A survey of band gap and mean nearest-neighbour distance in crystals of space group P3m1 that contain carbon

The table summarizes LDA results from CP2K 2026.2 for the band gap and mean nearest-neighbour distance of 9 crystals of space group P3m1 that contain carbon.

```
crystal   band gap (eV)  mean nearest-neighbour distance (Å)
Si3GeC4            2.07                               1.8777
Si3SnC4            1.28                               1.8888
GeC5               1.13                               1.5797
Si3PbC4            0.79                               1.8932
ZrSiC2             0.63                               1.9630
V2Ge2SnC           0.00                               2.2220
GeSn2C             0.00                               2.2846
Ge11C              0.00                               2.2991
Ge6SnC             0.00                               2.2633
```

For the series Si3GeC4 2.07 eV, Si3SnC4 1.28 eV, Si3PbC4 0.79 eV, where only one element changes down a group, the band gap goes down at every step. In this set the band gap and the mean nearest-neighbour distance pull in opposite directions: where the band gap is larger, the mean nearest-neighbour distance is mostly smaller. Still, there are departures from the trend, such as Si3GeC4 and GeC5. Here Si3GeC4 has the larger band gap, at 2.07 eV against 1.13 eV, while its mean nearest-neighbour distance is larger, at 1.8777 Å against 1.5797 Å. Splitting the table helps here: the 4 crystals that contain silicon average 1.19 eV in band gap, the remaining ones 0.23 eV.